**Crystals of four elements compared by net spin moments per atom**

The table lists the net spin moments per atom of 16 crystals of four elements, calculated with optB86b-vdW in VASP. All structures were relaxed with r2SCAN before these calculations. The formula alone fixes the mean atomic mass, so it is not a calculated result.

| crystal | mean atomic mass (u) | net moment per atom (μB) |
|---|---|---|
| TiCrCN (Cm) | 31.5 | 0.000 |
| TiTaNb2O8 (Pmmm) | 45.2 | 0.057 |
| Ti2TaNbO8 (Pmmm) | 41.5 | 0.101 |
| Ca2PtRhO6 (C2/m) | 47.4 | 0.103 |
| V3Pd3Pt2Ge2 (P3m1) | 100.8 | 0.111 |
| VCo2SiGe (Cmcm) | 53.9 | 0.175 |
| MnCd2Re5Ge4 (Cmmm) | 125.1 | 0.258 |
| Sr4MnPdO6 (C2/m) | 50.7 | 0.318 |
| Sr2NbFeO6 (P4/mmm) | 42.0 | 0.355 |
| Ta2NbCr3N6 (P31m) | 57.9 | 0.356 |
| TaNb2Cr3N6 (P31m) | 50.6 | 0.358 |
| MnH4Cl2O2 (C2/m) | 18.0 | 0.556 |
| MnH4Br2O2 (C2/m) | 27.9 | 0.556 |
| NaMnPO4 (Pnma) | 24.7 | 0.714 |
| Mn3Cd2Re3Ge4 (Cmmm) | 103.2 | 0.724 |
| Mn2CdReGe2 (Cccm) | 92.3 | 0.992 |

TiCrCN shows the smallest net spin moment per atom, 0.000 μB, and Mn2CdReGe2 the largest, 0.992 μB. The table reveals no clear link between the net spin moment per atom and the mean atomic mass. Crystals that contain manganese (7 of them) reach a mean net spin moment per atom of 0.588 μB, against 0.180 μB for the rest. NaMnPO4 and Mn3Cd2Re3Ge4 have nearly the same net spin moment per atom (0.714 μB and 0.724 μB) but clearly different mean atomic masses (24.7 u and 103.2 u).